Crystals that contain lutetium: computed band gaps

Calculations with PBE0@PBE in GPAW were carried out for 12 crystals that contain lutetium, and the resulting band gaps are collected in the table. Structural relaxation was done separately with PBEsol, and the relaxed structures were used as input. The column with the mean atomic mass is derived from the formula, not from the calculated results.

```
crystal	band gap (eV)	mean atomic mass (u)
LuF3 (P-3m1)	10.769	57.99
LaLuO3 (Pnma)	8.277	72.38
LuYSi2O7 (C2)	7.601	39.28
Lu2Si2O7 (C2/m)	7.423	47.10
LuTaO4 (C2/c)	6.636	69.99
LaLuY2O6 (Pm)	6.600	58.77
LuTaO4 (Pc)	6.318	69.99
LaLuAl2O6 (Fm-3m)	5.710	46.38
Lu2SO2 (P-3m1)	4.947	82.80
Na2LuAgI6 (Fm-3m)	3.718	109.02
CsLuS2 (R-3m)	3.700	93.00
LuTlSe2 (R-3m)	1.991	134.32
```

Of all entries, LuF3 has the largest band gap, at 10.769 eV, while LuTlSe2 has the smallest band gap, at 1.991 eV. Band gap and mean atomic mass run roughly against each other: the crystals with a larger band gap mostly have a lower mean atomic mass. A counterexample is given by LaLuO3 and LaLuAl2O6. Although LaLuO3 has the larger band gap (8.277 eV against 5.710 eV), a higher mean atomic mass is obtained for it (72.38 u against 46.38 u).